Calculated effective hole mass, effective electron mass and mean nearest-neighbour distance of crystals that contain chlorine

We calculated the effective hole mass, effective electron mass and mean nearest-neighbour distance of 15 crystals that contain chlorine with PBE+D3. The calculations used CP2K 2026.2. The table gives the results.

```
crystal,structure,hole mass (mₑ),electron mass (mₑ),mean nearest-neighbour distance (Å)
Cs2GeSnCl6,P4/mmm,0.09,0.2,2.91
Cs2GeSnBr4Cl2,Pmmm,0.06,0.2,3.01
Cs2Pb2I3Br2Cl,Fmmm,0.13,0.2,3.26
Li2CdCl4,spinel,1.46,0.4,2.51
Li2AuCl3,P-3m1,1.26,0.5,2.59
AlCl3,C2/m,1.59,1.3,2.34
MgCl2,rutile,1.52,0.4,2.52
BiSCl,Pnma,0.69,0.5,2.74
BiCl3,P-31m,1.34,0.8,2.76
LiAgBrCl,P4/mmm,0.55,0.3,2.76
Cs2Pb2IBr2Cl3,Fmmm,0.16,0.2,3.17
MgZnCl4,Cmmm,1.47,0.3,2.47
CaMgCl4,C2/m,1.15,0.4,2.59
Cs2BaPbCl6,P4/mmm,0.35,0.4,3.13
SnPbCl6,R3,2.29,1.5,2.55
```

In most cases, a larger effective hole mass goes with a smaller mean nearest-neighbour distance. Compare SnPbCl6 with MgZnCl4. The effective hole mass of SnPbCl6 is larger, at 2.29 mₑ against 1.47 mₑ. But its mean nearest-neighbour distance is larger, at 2.55 Å against 2.47 Å. Cs2Pb2I3Br2Cl has the largest mean nearest-neighbour distance, 3.26 Å. AlCl3 has the smallest mean nearest-neighbour distance, 2.34 Å.